### Maximum atomic spin moment and surface energy in films with (10-10) faces that contain nickel, calculated values

We tabulate the maximum atomic spin moment and surface energy for 8 films with (10-10) faces that contain nickel. Every entry was calculated. The method is PBEsol, and the program is the unnamed code.

\begin{tabular}{lrrrr}
\hline
crystal & crystal structure & film & max. spin moment of an atom (μB) & surface energy (J/m²) \\
\hline
InNi3(10-10) & P6\_3/mmc & 13.7 Å & 0.37 & 1.525 \\
NiPd(10-10) & R-3m & 4.6 Å & 0.94 & 2.038 \\
Ni2Cu7(10-10) & P-31m & 3.7 Å & 0.49 & 2.200 \\
NiCu(10-10) & R-3m & 5.7 Å & 0.59 & 2.345 \\
Ni(10-10) & hcp & 12.7 Å & 0.74 & 2.356 \\
FeNi(10-10) & R-3m & 5.0 Å & 2.83 & 2.671 \\
Co3Ni2Ir(10-10) & P-3m1 & 4.4 Å & 1.88 & 2.705 \\
FeCo8Ni3(10-10) & P-31m & 3.7 Å & 2.46 & 2.882 \\
\hline
\end{tabular}

The surface energy mostly grows with the maximum atomic spin moment. A few crystals may break this pattern. NiPd(10-10) and NiCu(10-10) go against this tendency. NiPd(10-10) has the larger maximum atomic spin moment, 0.94 μB against 0.59 μB. Yet its surface energy is lower, 2.038 J/m² against 2.345 J/m². FeNi(10-10) has the largest maximum atomic spin moment in the table, at 2.83 μB. InNi3(10-10) has the smallest, at 0.37 μB.